Volume per atom and density across crystals of three elements

For 19 crystals of three elements we calculated the volume per atom and density with r2SCAN+rVV10 in VASP 6.6.1, and the table collects those values. Unlike the other values, the mean atomic mass doesn't come from a calculation. The formula fixes it.

```
crystal	mean atomic mass (u)	volume per atom (Å³)	density (g/cm³)
NaHgI3 (cubic perovskite)	120.86	41.33	4.9
ZrSnI6 (R-3)	121.42	39.49	5.1
NaNbI6 (R-3)	109.66	37.33	4.9
CaAgI3 (cubic perovskite)	105.73	37.20	4.7
CaZnI4 (P4/mmm)	102.18	35.81	4.7
MgPb2Se3 (Cmmm)	112.60	31.76	5.9
ZnCd2Te3 (Cmmm)	112.17	31.31	5.9
NaScTe2 (P4/mmm)	80.79	27.09	5.0
SbAsSe4 (I4)	85.43	25.42	5.6
SiAsP3 (cubic perovskite)	39.19	20.16	3.2
Ca2PtS3 (P-6m2)	61.90	19.41	5.3
BaZrO3 (cubic perovskite)	55.31	14.85	6.2
KZnF3 (cubic perovskite)	32.29	13.08	4.1
YCuF4 (I-4)	38.07	12.15	5.2
CaIrN2 (R-3m)	65.08	11.55	9.4
Ta2PtN4 (P4/mmm)	87.57	10.87	13.4
RhB2N3 (P-4m2)	27.76	9.55	4.8
GeSnH6 (R-3m)	24.67	9.42	4.3
BeTeO4 (P4/mmm)	33.43	9.11	6.1
```

Now compare mean atomic mass with volume per atom: crystals with a higher mean atomic mass mostly have a larger volume per atom too. If you compare Ta2PtN4 with SiAsP3, it goes against the trend. Ta2PtN4 has the higher mean atomic mass (87.57 u against 39.19 u), and still its volume per atom (10.87 Å³) is smaller than that of SiAsP3 (20.16 Å³).